For 20 films with (110) faces we compute the work function and mean nearest-neighbour distance with PBE in VASP. The table gives the values.

```
crystal       crystal structure                     film  work function (eV)  mean nearest-neighbour distance (Å)
CaB6(110)                 Pm-3m                   11.7 Å                 5.1                               1.8571
CaAl2C2(110)               P2/m                    7.5 Å                 3.6                               2.0489
MnNiO2(110)              P4/mmm                    8.7 Å                 3.7                               2.0955
Zr2TiN3(110)             I4/mmm                    4.5 Å                 2.5                               2.1633
CdO(110)              rock salt                    8.5 Å                 4.8                               2.3190
CoCu2(110)             fluorite                    5.9 Å                 4.6                               2.3637
AgSe(110)           zinc blende                    4.2 Å                 5.7                               2.4875
AlRh(110)             CsCl type                   10.6 Å                 4.9                               2.5545
Ti2RuRe(110)            Heusler                    8.8 Å                 4.6                               2.6258
Hf2NiRu(110)             P4/mmm                    9.1 Å                 4.1                               2.6353
IrMo(110)                  Pmma                   10.6 Å                 4.5                               2.6370
Ti2Zn(110)               I4/mmm                    6.4 Å                 4.2                               2.6989
Pt(110)                     fcc                    8.4 Å                 5.4                               2.7121
Nb2W3(110)                    –  11 Å, Nb at the surface                 4.6                               2.7521
Nb(110)                       –  12 Å, Nb at the surface                 4.5                               2.7956
Ta(110)                     bcc                    7.0 Å                 4.8                               2.8097
CdTe(110)             rock salt                   10.7 Å                 4.7                               2.9579
InTe(110)                     –  11 Å, In at the surface                 4.4                               3.0787
LaHg(110)             CsCl type                   11.1 Å                 3.0                               3.3068
CsRb(110)             CsCl type                    8.1 Å                 2.1                               5.0826
```

AgSe(110) gives the largest work function, 5.7 eV. At the other end, CsRb(110) gives 2.1 eV. We find no clear connection between the work function and the mean nearest-neighbour distance here.